## Computed Fermi velocities for crystals that contain nickel

The table below collects the Fermi velocities for 12 crystals that contain nickel, computed with PBEsol in FLEUR MaX-R8.1. One thing to keep in mind is that the structures were relaxed beforehand with a different method, PBE. Unlike the other columns, the mean atomic mass follows from the formula alone.

| crystal | structure | mean atomic mass (u) | mean Fermi velocity (×10⁵ m/s) |
|---|---|---|---|
| CoNi2Pt | R3m | 92.85 | 2.897 |
| Ni2SbAs | P-6m2 | 78.52 | 5.575 |
| In2NiAg | F-43m | 99.05 | 6.808 |
| NiAg3 | I4/mmm | 95.58 | 5.473 |
| NiAg3 | Cu3Au type | 95.58 | 4.754 |
| FeCoNi | P3m1 | 57.82 | 2.434 |
| NiAg | WC type | 83.28 | 2.790 |
| TiNi | R-3m | 53.28 | 2.516 |
| In3Ni | P4/mmm | 100.79 | 7.250 |
| NiCu | I4_1/amd | 61.12 | 1.984 |
| Ni3Pt | Cu3Au type | 92.79 | 2.520 |
| ZrNi | Cmcm | 74.96 | 3.142 |

Nothing in the table has a Fermi velocity above that of In3Ni, 7.250 ×10⁵ m/s, or below that of NiCu, 1.984 ×10⁵ m/s. Broadly, crystals with a higher mean atomic mass also have a higher Fermi velocity, though not every pair follows this. Take CoNi2Pt and Ni2SbAs, though. The mean atomic mass of CoNi2Pt is higher, 92.85 u to 78.52 u, but its Fermi velocity, at 2.897 ×10⁵ m/s, is lower than the 5.575 ×10⁵ m/s of Ni2SbAs.